# Calculated work function, band gap and surface energy for films that contain phosphorus

The data set contains 8 films that contain phosphorus. For each, the work function, band gap and surface energy were calculated with PBE, using VASP 6.6.1.

```
crystal         crystal structure    film  work function (eV)  band gap (eV)  surface energy (J/m²)
TaNbP2(010)                    Cm   6.7 Å                4.74            0.0                   2.60
TaNb3AsP3(010)                 Cm   8.4 Å                4.61            0.0                   2.53
MoP(11-20)                WC type   8.1 Å                4.55            0.0                   2.40
ZrCoP2(100)                P4/nmm   5.4 Å                4.35            0.0                   1.63
TaP(110)                   I4_1md   8.3 Å                4.00            0.0                   2.28
Sc5PN4(001)                  I4/m   7.1 Å                3.84            0.0                   0.69
NbP(110)                   I4_1md   5.9 Å                3.83            0.0                   2.16
LaY3P4(100)                I4/mmm  14.4 Å                3.83            0.0                   0.65
```

In general, a higher surface energy is accompanied by a larger work function, with some exceptions. NbP(110) and Sc5PN4(001) run against the tendency: with a surface energy of 2.16 J/m² against 0.69 J/m², NbP(110) has the higher surface energy, whereas its work function, 3.83 eV against 3.84 eV, is smaller. Within the table, the surface energy is highest for TaNbP2(010), at 2.60 J/m², and lowest for LaY3P4(100), at 0.65 J/m².